### Computed surface energy and work function of films with (001) faces that contain silicon

The table lists surface energy and work function for 10 films with (001) faces that contain silicon. We compute every value with PBE, running GPAW.

| crystal | crystal structure | film | surface energy (J/m²) | work function (eV) |
|---|---|---|---|---|
| PdSi(001) | Pnma | 12.4 Å | 1.5 | 4.601 |
| RhSi(001) | P2_13 | 4.7 Å | 1.3 | 4.508 |
| TiSi2(001) | Cmcm | 8.9 Å | 1.6 | 4.500 |
| Co2SiGe(001) | P2_1 | 9.1 Å | 1.8 | 4.487 |
| Ni2SiGe(001) | P2_1/m | 5.8 Å | 1.3 | 4.338 |
| Ta3Si5Ge(001) | C2 | 13.3 Å | 2.3 | 4.247 |
| Ta3Si4Ge2(001) | C222 | 6.7 Å | 2.4 | 4.243 |
| WMo2Si6(001) | C222 | 13.2 Å | 1.9 | 4.208 |
| HfPdSi(001) | Pnma | 7.6 Å | 2.3 | 3.878 |
| HfPtSi(001) | Pnma | 3.8 Å | 2.1 | 3.631 |

When the surface energy goes up, the work function mostly goes down. Take Ta3Si4Ge2(001) and HfPtSi(001). The surface energy of Ta3Si4Ge2(001) is higher, 2.4 J/m² against 2.1 J/m², but its work function, 4.243 eV, is larger than that of HfPtSi(001), 3.631 eV. TiSi2(001) and Ni2SiGe(001) break the pattern too: TiSi2(001) has the higher surface energy (1.6 J/m² against 1.3 J/m²), yet its work function is larger, 4.500 eV against 4.338 eV.